Computed values for crystals of space group P2: lattice parameter c, lattice parameter b and minimum direct gap

Below, the lattice parameter c, lattice parameter b and minimum direct gap of 14 crystals of space group P2 are shown. These values were obtained from LDA calculations in VASP 6.6.1.

```json
[
  {"crystal": "WSiGeO6", "c (Å)": 5.1639, "b (Å)": 6.4125, "minimum direct gap (eV)": 0.8},
  {"crystal": "SiSnPbO6", "c (Å)": 5.6383, "b (Å)": 6.2023, "minimum direct gap (eV)": 1.6},
  {"crystal": "NbVIn2O8", "c (Å)": 4.9995, "b (Å)": 5.6660, "minimum direct gap (eV)": 2.2},
  {"crystal": "NbIn2SbO8", "c (Å)": 5.1416, "b (Å)": 5.7220, "minimum direct gap (eV)": 2.7},
  {"crystal": "SiSnCO6", "c (Å)": 4.9631, "b (Å)": 5.4170, "minimum direct gap (eV)": 2.7},
  {"crystal": "ZnCdW2O8", "c (Å)": 4.9702, "b (Å)": 5.7687, "minimum direct gap (eV)": 2.9},
  {"crystal": "SiGeSnO6", "c (Å)": 5.4531, "b (Å)": 5.9621, "minimum direct gap (eV)": 2.9},
  {"crystal": "MgCdW2O8", "c (Å)": 4.9833, "b (Å)": 5.7386, "minimum direct gap (eV)": 3.1},
  {"crystal": "HfSiSnO6", "c (Å)": 5.6649, "b (Å)": 6.2801, "minimum direct gap (eV)": 3.5},
  {"crystal": "TaNbIn2O8", "c (Å)": 5.1212, "b (Å)": 5.7508, "minimum direct gap (eV)": 3.6},
  {"crystal": "LaYTa2O8", "c (Å)": 5.3436, "b (Å)": 5.4873, "minimum direct gap (eV)": 4.1},
  {"crystal": "YScTa2O8", "c (Å)": 5.1292, "b (Å)": 5.4820, "minimum direct gap (eV)": 4.2},
  {"crystal": "HfSiGeO6", "c (Å)": 5.5781, "b (Å)": 6.0694, "minimum direct gap (eV)": 4.5},
  {"crystal": "ZrSiGeO6", "c (Å)": 5.6219, "b (Å)": 6.1009, "minimum direct gap (eV)": 4.6}
]
```

A clear link between lattice parameter c and minimum direct gap is not seen here. A close pair in lattice parameter c is formed by SiSnPbO6 and HfSiSnO6, with 5.6383 Å and 5.6649 Å. In minimum direct gap they are clearly apart: 1.6 eV and 3.5 eV. At the top of the range in minimum direct gap stands ZrSiGeO6, with 4.6 eV. At the bottom stands WSiGeO6, with 0.8 eV.